The table below lists the Poisson's ratio, bulk modulus, formation energy and Young's modulus of 16 crystals that contain nitrogen. All values were calculated with HSE06 in the unnamed code.

```
crystal           Poisson's ratio  bulk modulus (GPa)  formation energy (eV/atom)  Young's modulus (GPa)
TaNb2N3 (R32)              0.2095                 359                      −1.295                  625.8
Y3MgN (Pm-3m)              0.2381                  76                      −0.798                  120.2
Ta3WN4 (P-6m2)             0.2433                 384                      −0.978                  592.1
WMo3N4 (P-3m1)             0.2448                 406                      −0.307                  621.3
VMo2N3 (R32)               0.2529                 394                      −0.632                  583.6
VW2N3 (R32)                0.2602                 411                      −0.528                  591.9
TaW2N3 (R32)               0.2794                 403                      −0.440                  533.6
Ta6CN2 (P-31m)             0.2905                 303                      −0.939                  381.5
Nb6CN2 (P-31m)             0.2938                 280                      −0.933                  346.6
SiGe4SnN8 (Pm)             0.2962                 167                      −0.131                  203.7
Cr2N (P-31m)               0.2967                 332                       0.410                  405.0
Ti3N (P6_322)              0.2982                 181                      −1.076                  219.3
TaNbN (P4/nmm)             0.3121                 280                      −0.784                  315.3
AgAsN2 (I-42d)             0.3280                 147                       0.566                  151.4
Cu3N (ReO3 type)           0.3408                 117                       0.194                  111.8
Ti3GeN4O2 (P1)             0.3434                 104                      −1.596                   97.6
```

As a rule, though with some deviations, the crystals whose Young's modulus is higher are also those whose bulk modulus is higher. One deviation concerns TaNb2N3 and VW2N3. The Young's modulus is higher for TaNb2N3, at 625.8 GPa against 591.9 GPa, but the bulk modulus of TaNb2N3, 359 GPa, is lower than that of VW2N3, 411 GPa. A comparison of averages gives a mean Young's modulus of 584.7 GPa for the 4 crystals that contain tungsten, against 296.8 GPa for all other entries. Among the crystals in the table, TaNb2N3 has the highest Young's modulus, at 625.8 GPa, and Ti3GeN4O2 has the lowest Young's modulus, at 97.6 GPa.